Below are the calculated surface energy, density of states near the Fermi level and work function of 6 films with (100) faces that contain mercury. The calculations used PBEsol as implemented in Quantum ESPRESSO.

| crystal | crystal structure | film | surface energy (J/m²) | DOS within 0.2 eV of the Fermi level (states/eV per atom) | work function (eV) |
|---|---|---|---|---|---|
| RbHg2(100) | Imma | 10.6 Å | 0.280 | 0.53 | 2.82 |
| Ca3Hg2(100) | P4/mbm | 12.6 Å | 0.747 | 0.74 | 3.06 |
| InHg2(100) | I4/mmm | 5.5 Å | 0.501 | 0.57 | 3.93 |
| In2Hg(100) | I4/mmm | 5.1 Å | 0.526 | 0.46 | 4.02 |
| Hg(100) | I4/mmm | 13.3 Å | 0.365 | 0.20 | 4.63 |
| HgTe(100) | I-4m2 | 5.9 Å | 0.166 | 0.40 | 5.01 |

In most pairs of crystals, the one with the higher density of states near the Fermi level has the smaller work function. The comparison of Ca3Hg2(100) with RbHg2(100) runs against the tendency: the density of states near the Fermi level of Ca3Hg2(100) is higher (0.74 states/eV per atom against 0.53 states/eV per atom), whereas its work function is larger (3.06 eV against 2.82 eV). The density of states near the Fermi level ranges from 0.20 states/eV per atom for Hg(100) to 0.74 states/eV per atom for Ca3Hg2(100).